Here we compare volume per atom, band gap and formation energy for 9 crystals of space group P-4m2. The values come from calculations with SCAN, run in VASP. One column is different. The mean atomic mass comes from the formula, not from the calculations.

```
crystal   volume per atom (Å³)  mean atomic mass (u)  band gap (eV)  formation energy (eV/atom)
Ga2SbAs                   25.7                  84.0            0.0                       -0.23
VWC2                      12.0                  64.7            0.0                        0.27
Zr2GaSb3                  22.2                 102.9            0.0                       -0.66
WGeC2                     12.8                  70.1            0.0                        0.78
In2SbAs                   31.4                 106.6            0.0                       -0.23
HgZnTe2                   31.0                 130.3            0.2                       -0.31
Al2SbAs                   26.0                  62.7            1.0                       -0.37
B2SbAs                    15.8                  54.6            1.0                        0.21
K3NaTe2                   42.0                  65.9            2.5                       -1.12
```

In most cases, the volume per atom is smaller when the formation energy is higher. This is a tendency, not a law. Not every crystal fits. In2SbAs has a higher formation energy than Zr2GaSb3 (-0.23 eV/atom against -0.66 eV/atom), but a larger volume per atom (31.4 Å³ against 22.2 Å³). Replace one element by the next one down its group: B2SbAs 15.8 Å³, Al2SbAs 26.0 Å³, Ga2SbAs 25.7 Å³, In2SbAs 31.4 Å³. The volume per atom follows no single direction.